The table lists the surface energy and mean nearest-neighbour distance of 8 films that contain cobalt, as calculated with EAM in LAMMPS.

```
crystal             crystal structure   film  surface energy (J/m²)  mean nearest-neighbour distance (Å)
CoNi2(0001)                     P-3m1  6.0 Å                    1.8                                 2.50
Fe2CoPt(110)                     Pmmm  6.3 Å                    2.2                                 2.49
Fe2CoNi2(110)                  I4/mmm  5.2 Å                    1.8                                 2.49
FeCo4Ni4(001)                  I4/mmm  3.5 Å                    2.0                                 2.49
CoNi2Cu(110)                     Pmm2  4.0 Å                    1.7                                 2.48
Fe3Co3NiPd2(10-10)               P31m  3.8 Å                    2.0                                 2.47
FeCo2(001)                     I4/mmm  5.3 Å                    2.0                                 2.47
FeCoNi(100)                      I4mm  5.0 Å                    2.0                                 2.40
```

Among the listed crystals, the mean nearest-neighbour distance is largest for CoNi2(0001), at 2.50 Å, and smallest for FeCoNi(100), at 2.40 Å. No clear relation between surface energy and mean nearest-neighbour distance is seen in this table.